The table below lists the surface energy and mean nearest-neighbour distance of 6 films that contain zirconium, all calculated with rev-vdW-DF2 in CP2K 2026.2.

\begin{tabular}{lrrrr}
\hline
crystal & crystal structure & film & surface energy (J/m²) & mean nearest-neighbour distance (Å) \\
\hline
Zr2HfN3(001) & I4/mmm & 13.7 Å & 1.9 & 2.230 \\
Zr2N(001) & rutile & 8.2 Å & 2.4 & 2.180 \\
ZrHfN2(001) & I4\_1/amd & 6.8 Å & 1.9 & 2.207 \\
ZrN(001) & rock salt & 4.6 Å & 1.8 & 2.232 \\
ZrTi2N3(001) & Immm & 9.3 Å & 3.1 & 2.104 \\
ZrHfO4(100) & Cmmm & 3.5 Å & 2.2 & 2.048 \\
\hline
\end{tabular}

The mean nearest-neighbour distance mostly runs against the surface energy: when the surface energy is higher, the mean nearest-neighbour distance is usually smaller. An example that goes the other way: the surface energy of Zr2N(001) (2.4 J/m²) is higher than that of ZrHfO4(100) (2.2 J/m²), and still Zr2N(001) has a larger mean nearest-neighbour distance, 2.180 Å compared with 2.048 Å. If you sort by mean nearest-neighbour distance, ZrN(001) comes out on top with 2.232 Å, while ZrHfO4(100) sits at the bottom with 2.048 Å.